### Computed density of states near the Fermi level and work function for films with (110) faces that contain cobalt

We calculated the density of states near the Fermi level and work function of 13 films with (110) faces that contain cobalt with PBEsol, using VASP, and the results are given below. The structures had been relaxed beforehand with PBE.

\begin{tabular}{lrrrr}
\hline
crystal & crystal structure & film & DOS within 0.2 eV of the Fermi level (states/eV per atom) & work function (eV) \\
\hline
CoNiMo2(110) & Pmmm & 4.3 Å & 1.324 & 4.92 \\
CoNiPt2(110) & Pmmm & 8.7 Å & 1.272 & 5.38 \\
CdCo2Si(110) & P4/mmm & 7.9 Å & 1.204 & 4.61 \\
BeCo(110) & CsCl type & 11.0 Å & 1.046 & 5.03 \\
CoSi(110) & CsCl type & 17.7 Å & 0.722 & 4.91 \\
FeCo(110) & CsCl type & 12.1 Å & 0.693 & 4.92 \\
GaCo(110) & CsCl type & 10.2 Å & 0.674 & 4.92 \\
CoNiSiGe(110) & Pmm2 & 9.0 Å & 0.641 & 4.85 \\
CoMoSi(110) & half-Heusler & 5.9 Å & 0.633 & 4.79 \\
CoNiSi2(110) & – & 9 Å, Co at the surface & 0.571 & 4.98 \\
Al2CoRh(110) & P4/mmm & 8.3 Å & 0.569 & 4.94 \\
AlCo(110) & CsCl type & 12.1 Å & 0.545 & 4.95 \\
CoSi2(110) & fluorite & 5.7 Å & 0.484 & 4.91 \\
\hline
\end{tabular}

No clear relation between work function and density of states near the Fermi level showed up in this table. Although CoNiMo2(110) and CoSi2(110) were nearly equal in work function (4.92 eV, 4.91 eV), the density of states near the Fermi level was 1.324 states/eV per atom for CoNiMo2(110) and 0.484 states/eV per atom for CoSi2(110).